### Point defects in crystals that contain indium compared by substitution energy, distance to the site's neighbours and change in volume per atom

The table lists the substitution energy, distance to the site's neighbours and change in volume per atom of 18 point defects in crystals that contain indium, which we calculate with MACE-MPA-0+D3(BJ) in MACE.

```
crystal      crystal structure                                                                defect  substitution energy (eV)  mean distance to neighbours (Å)  change in volume (%)
InSe                     P-6m2                                            Sr-doped, cell of 32 atoms                      −0.4                            2.968                  2.52
GaInSe2                   P3m1                                            Br-doped, cell of 32 atoms                      −0.3                            2.791                 −0.42
GaIn3Se2S2                P3m1                                             I-doped, cell of 32 atoms                      −0.1                            2.784                  0.57
Ga3InSb2As2               P3m1  Mg-doped, +1.6% biaxial strain in the (0001) plane, cell of 32 atoms                      −0.4                            2.691                  0.10
In3AgP2Se2               P-4m2                                            Pb-doped, cell of 32 atoms                       1.3                            2.679                  1.01
GaIn2Se3                    P1                                            Sn-doped, cell of 36 atoms                       0.4                            2.654                  0.35
GaInTeSe                  P3m1                                            As-doped, cell of 32 atoms                       1.3                            2.615                  0.15
GaInAs2                    R3m                                            Cd-doped, cell of 28 atoms                       0.3                            2.606                  0.02
GaIn3Se3S                 P3m1    Ge-doped, +3% biaxial strain in the (0001) plane, cell of 32 atoms                       0.9                            2.565                 −0.53
Al2In3As5                  R3m                                            Mg-doped, cell of 40 atoms                      −0.5                            2.557                 −0.19
In2SeS                     R3m                                             P-doped, cell of 32 atoms                       1.6                            2.510                 −0.33
Al2GaIn2As5                R3m                                            Si-doped, cell of 30 atoms                       1.3                            2.489                  0.03
Ga3InTeSe3                P3m1                                             P-doped, cell of 32 atoms                       1.4                            2.484                 −0.31
InCuSe2                  I-42d                                            Ti-doped, cell of 32 atoms                      −0.7                            2.452                 −1.28
GaInTe2                  P-6m2                                             P-doped, cell of 32 atoms                       0.7                            2.381                 −1.11
Al3GaIn2N6                P3m1                                            Si-doped, cell of 36 atoms                       4.4                            2.353                  3.99
Al3InO6                     R3                                            Zr-doped, cell of 40 atoms                       0.2                            2.114                  2.53
AlIn3O6                     R3                                            Zr-doped, cell of 40 atoms                      −0.7                            2.107                  3.13
```

No consistent trend links the substitution energy to the distance to the site's neighbours among the crystals listed.

All defects are neutral, and their energies refer to atoms exchanged with the pure elements.